# Defect formation energy and density of states near the Fermi level for point defects in crystals that contain sulfur

Below are 10 point defects in crystals that contain sulfur with their defect formation energy and density of states near the Fermi level. All values are calculated: PBE+D3(BJ), run in VASP 6.6.1.

| crystal | crystal structure | defect | defect formation energy (eV) | DOS within 0.4 eV of the Fermi level (states/eV per atom) |
|---|---|---|---|---|
| TaSnS4 | P2/m | Ta-on-Sn antisite, cell of 24 atoms | -1.638 | 0.3 |
| Pt3Se4S2 | P-3m1 | S-on-Se antisite (site 2 of 2), cell of 36 atoms | -0.141 | 0.2 |
| Sn2TeSeS2 | P3m1 | S interstitial, cell of 25 atoms | 0.186 | 0.3 |
| TaWSe3S | P3m1 | Se-on-S antisite, cell of 24 atoms | 0.452 | 0.4 |
| NbSnS4 | P-3m1 | S vacancy (next to 3 Nb), cell of 23 atoms | 2.581 | 0.3 |
| HfTeS | P3m1 | Te vacancy (site 1 of 4), cell of 35 atoms | 2.884 | 0.3 |
| ReMoTeS3 | P3m1 | Re interstitial, cell of 25 atoms | 2.923 | 0.3 |
| ZrWMo2S8 | Pmm2 | Mo vacancy (site 1 of 2), cell of 23 atoms | 4.358 | 0.2 |
| NbMoSe2S2 | P3m1 | Nb vacancy, cell of 23 atoms | 4.679 | 0.3 |
| ReMo3S8 | Pmm2 | S-on-Mo antisite (site 3 of 3), cell of 24 atoms | 5.752 | 0.4 |

Sorting by density of states near the Fermi level gives no clear order in the defect formation energy. I split the table: 4 crystals contain molybdenum, with a mean defect formation energy of 4.428 eV. The rest have a mean of 0.721 eV. All defects here are neutral. Their energies refer to exchange of atoms with the pure elements.